For 10 single layers that contain oxygen, the in-plane Young's modulus, mean nearest-neighbour distance and ionisation energy were calculated with r2SCAN. The calculations were done in VASP. The table shows the results.

| crystal | in-plane Young's modulus (N/m) | mean nearest-neighbour distance (Å) | ionisation energy (eV) |
|---|---|---|---|
| Tl2O | 30.2 | 2.540 | 5.01 |
| PtO2 | 141.3 | 2.036 | 7.32 |
| WO2 | 248.2 | 2.044 | 6.62 |
| ZrO2 | 159.6 | 2.115 | 8.18 |
| BiOF | 104.8 | 2.415 | 7.15 |
| TiO2 | 167.4 | 1.968 | 8.69 |
| BiClO | 93.8 | 2.566 | 7.75 |
| BiBrO | 90.6 | 2.617 | 7.60 |
| Cs2O | 13.9 | 2.860 | 1.67 |
| SnO2 | 135.0 | 2.096 | 8.73 |

In most cases, a higher in-plane Young's modulus goes with a smaller mean nearest-neighbour distance. Comparing WO2 and PtO2 shows an exception. The in-plane Young's modulus is higher for WO2 (248.2 N/m) than for PtO2 (141.3 N/m). The mean nearest-neighbour distance, however, is larger for WO2 (2.044 Å) than for PtO2 (2.036 Å). Of all crystals in the table, Cs2O has the largest mean nearest-neighbour distance, at 2.860 Å. TiO2 has the smallest mean nearest-neighbour distance, at 1.968 Å.